## Exercise: outward shift of the neighbours, gap between filled and empty levels, defect formation energy and maximum shift of a host atom of point defects in crystals that contain oxygen

Below are 8 point defects in crystals that contain oxygen. Their outward shift of the neighbours, gap between filled and empty levels, defect formation energy and maximum shift of a host atom were computed at the r2SCAN+D3(BJ) level with the unnamed plane-wave code.

```json
[
  {"crystal": "Y2O3", "crystal structure": "Ia-3", "defect": "Y vacancy (site 1 of 2), cell of 39 atoms", "mean outward shift of neighbours (Å)": 0.22, "gap between filled and empty levels (eV)": 0.190, "defect formation energy (eV)": 5.4, "max. shift of a host atom (Å)": 0.323},
  {"crystal": "RbBe2BO3F2", "crystal structure": "R32", "defect": "B vacancy, cell of 35 atoms", "mean outward shift of neighbours (Å)": 0.08, "gap between filled and empty levels (eV)": 0.000, "defect formation energy (eV)": 12.2, "max. shift of a host atom (Å)": 0.083},
  {"crystal": "K3NbO8", "crystal structure": "I-42m", "defect": "K vacancy (12-fold site), cell of 23 atoms", "mean outward shift of neighbours (Å)": 0.04, "gap between filled and empty levels (eV)": 0.000, "defect formation energy (eV)": 4.8, "max. shift of a host atom (Å)": 0.096},
  {"crystal": "Ca2PtO4", "crystal structure": "Pbam", "defect": "Pt-on-Ca antisite, cell of 28 atoms", "mean outward shift of neighbours (Å)": 0.00, "gap between filled and empty levels (eV)": 1.028, "defect formation energy (eV)": 6.9, "max. shift of a host atom (Å)": 0.307},
  {"crystal": "MgZnO2", "crystal structure": "P3m1", "defect": "Mg-on-Zn antisite, cell of 36 atoms", "mean outward shift of neighbours (Å)": -0.01, "gap between filled and empty levels (eV)": 2.538, "defect formation energy (eV)": -2.5, "max. shift of a host atom (Å)": 0.033},
  {"crystal": "AlGaO3", "crystal structure": "C2/m", "defect": "O vacancy (next to 1 Al and 3 Ga), cell of 29 atoms", "mean outward shift of neighbours (Å)": -0.06, "gap between filled and empty levels (eV)": 3.226, "defect formation energy (eV)": 6.5, "max. shift of a host atom (Å)": 0.150},
  {"crystal": "Cu2O", "crystal structure": "Pn-3m", "defect": "Cu vacancy, cell of 23 atoms", "mean outward shift of neighbours (Å)": -0.18, "gap between filled and empty levels (eV)": 0.000, "defect formation energy (eV)": 0.0, "max. shift of a host atom (Å)": 0.176},
  {"crystal": "Cu3AgO2", "crystal structure": "R-3m", "defect": "Ag vacancy, cell of 23 atoms", "mean outward shift of neighbours (Å)": -0.29, "gap between filled and empty levels (eV)": 0.000, "defect formation energy (eV)": 0.7, "max. shift of a host atom (Å)": 0.289}
]
```

Does the defect formation energy follow the gap between filled and empty levels? For these crystals, no clear pattern emerges.